Crystals that contain carbon: density, minimum direct gap, mean nearest-neighbour distance and elastic constant C11

The table lists the density, minimum direct gap, mean nearest-neighbour distance and elastic constant C11 of 7 crystals that contain carbon. We calculate all values with r2SCAN+rVV10 in VASP.

| crystal | density (g/cm³) | minimum direct gap (eV) | mean nearest-neighbour distance (Å) | C11 (GPa) |
|---|---|---|---|---|
| ZrC (zinc blende) | 5.23 | 0.8 | 2.200 | 184 |
| SnC (zinc blende) | 6.78 | 1.0 | 2.182 | 219 |
| HfC (zinc blende) | 10.04 | 0.5 | 2.171 | 194 |
| SiSnC2 (P-6m2) | 4.16 | 0.9 | 1.945 | 384 |
| TiSiC2 (P-4m2) | 3.55 | 0.8 | 1.939 | 379 |
| SiC (zinc blende) | 3.23 | 5.0 | 1.884 | 415 |
| HC (P-3m1) | 1.71 | 3.9 | 1.107 | 577 |

The highest elastic constant C11 we find is that of HC, 577 GPa, and the lowest elastic constant C11 is that of ZrC, 184 GPa. As a rule, the table shows a smaller mean nearest-neighbour distance for crystals whose elastic constant C11 is higher. Compared with HfC, SnC goes against the trend. It has a higher elastic constant C11, 219 GPa instead of 194 GPa, and still its mean nearest-neighbour distance of 2.182 Å is larger than the 2.171 Å of HfC.